**Crystals that contain oxygen: computed maximum zone-centre phonon frequency without LO shift and Young's modulus**

The table below gives the maximum zone-centre phonon frequency without LO shift and Young's modulus of 8 crystals that contain oxygen, all calculated with MACE-MPA-0 in MACE 0.3.16.

| crystal | structure | max. phonon at Γ, no LO shift (cm⁻¹) | Young's modulus (GPa) |
|---|---|---|---|
| La3TiAl2O9 | Cmmm | 691 | 270 |
| WMoO6 | Cmmm | 988 | 230 |
| Ni2TeO6 | P4_2/mnm | 639 | 167 |
| Sr3Pt2O7 | C2/m | 598 | 130 |
| Cr2SO9 | Cmmm | 767 | 128 |
| ScAlO3 | Cc | 756 | 113 |
| TaSbP4O10 | Pc | 934 | 54 |
| RbYTeO | Pmm2 | 361 | 12 |

WMoO6 has the highest maximum zone-centre phonon frequency without LO shift in the table (988 cm⁻¹). The lowest maximum zone-centre phonon frequency without LO shift belongs to RbYTeO (361 cm⁻¹). Across these crystals, the Young's modulus says little about the maximum zone-centre phonon frequency without LO shift.